# Computed band gap, density and mean nearest-neighbour distance of selected crystals of space group P2/m that contain oxygen

For each of 9 crystals of space group P2/m that contain oxygen, the table records the band gap, density and mean nearest-neighbour distance as calculated with PBEsol in GPAW.

<table>
<tr><th>crystal</th><th>band gap (eV)</th><th>density (g/cm³)</th><th>mean nearest-neighbour distance (Å)</th></tr>
<tr><td>TiNbV2O8</td><td>0.00</td><td>4.90</td><td>1.9408</td></tr>
<tr><td>Cu2PdPtO4</td><td>0.00</td><td>9.30</td><td>1.9449</td></tr>
<tr><td>ZrSi3O8</td><td>1.27</td><td>4.63</td><td>1.8247</td></tr>
<tr><td>TiGe3O8</td><td>1.28</td><td>5.60</td><td>1.9030</td></tr>
<tr><td>Hf2SiGeO8</td><td>1.66</td><td>7.61</td><td>1.8968</td></tr>
<tr><td>Hf3GeO8</td><td>2.43</td><td>8.64</td><td>2.0038</td></tr>
<tr><td>La4SeSO4</td><td>2.62</td><td>6.15</td><td>2.5237</td></tr>
<tr><td>Mg4ZrSnO8</td><td>3.54</td><td>4.58</td><td>2.0386</td></tr>
<tr><td>BaSrNb4O12</td><td>3.61</td><td>4.92</td><td>2.0486</td></tr>
</table>

As a rule, though not without exceptions, the crystals whose band gap is larger also have the larger mean nearest-neighbour distance. Compared with Cu2PdPtO4, Hf2SiGeO8 has the larger band gap (1.66 eV against 0.00 eV) and yet the smaller mean nearest-neighbour distance (1.8968 Å against 1.9449 Å). Band gaps calculated with PBEsol are usually smaller than measured ones.